# Table of computed density, mean nearest-neighbour distance and formation energy for crystals that contain tin

Calculations with PBEsol in SIESTA 5.4.2 provided the density, mean nearest-neighbour distance and formation energy of the 14 crystals that contain tin collected in the following table. The mean atomic mass follows from the formula of each compound and is included for reference, not as a calculated result.

| crystal | structure | density (g/cm³) | mean atomic mass (u) | mean nearest-neighbour distance (Å) | formation energy (eV/atom) |
|---|---|---|---|---|---|
| InCuSn2 | P4/mmm | 7.8 | 103.9 | 3.1233 | 0.2237 |
| ZrAl2Sn | Pmm2 | 5.6 | 66.0 | 2.9477 | -0.2256 |
| Mg2SnPBr3 | P4/mmm | 4.1 | 62.6 | 2.8034 | -1.0586 |
| InNi2Sn | Heusler | 9.5 | 87.7 | 2.7134 | -0.0345 |
| CuPd5Sn6 | P-3m1 | 9.2 | 109.0 | 2.7042 | -0.3988 |
| TiPtSn | half-Heusler | 10.2 | 120.6 | 2.6720 | -0.8005 |
| CuAuSn | I4/mmm | 11.8 | 126.4 | 2.6652 | -0.0797 |
| Cu5AuSn4Bi2 | Cm | 9.6 | 117.3 | 2.6367 | 0.0533 |
| Ge4Sn2Pb3C | Imm2 | 6.9 | 116.2 | 2.5978 | 0.4970 |
| HfSn3S8 | R-3m | 4.7 | 65.9 | 2.5682 | -0.7451 |
| FeCu5Sn6 | R-3 | 8.3 | 90.5 | 2.5579 | 0.0287 |
| SiSnPbC | Pmm2 | 6.6 | 91.5 | 2.3773 | 0.8952 |
| GeSn2C | Cm | 6.1 | 80.5 | 2.3291 | 0.5802 |
| Ti2SnPb3O9 | Cm | 8.4 | 65.3 | 2.0453 | -2.2153 |

A higher mean atomic mass is, for the most part, accompanied by a higher density. Ge4Sn2Pb3C and InNi2Sn do not follow the tendency. The mean atomic mass is 116.2 u for Ge4Sn2Pb3C and 87.7 u for InNi2Sn, so higher for Ge4Sn2Pb3C, while the density of Ge4Sn2Pb3C (6.9 g/cm³) is lower than that of InNi2Sn (9.5 g/cm³). Although the atoms of Ge4Sn2Pb3C are heavier, it is the less dense of the two, because they occupy more space: a volume per atom of 28.081 Å³ against 15.385 Å³ for InNi2Sn. Since density equals the mean atomic mass divided by the volume per atom, this larger volume accounts for the result.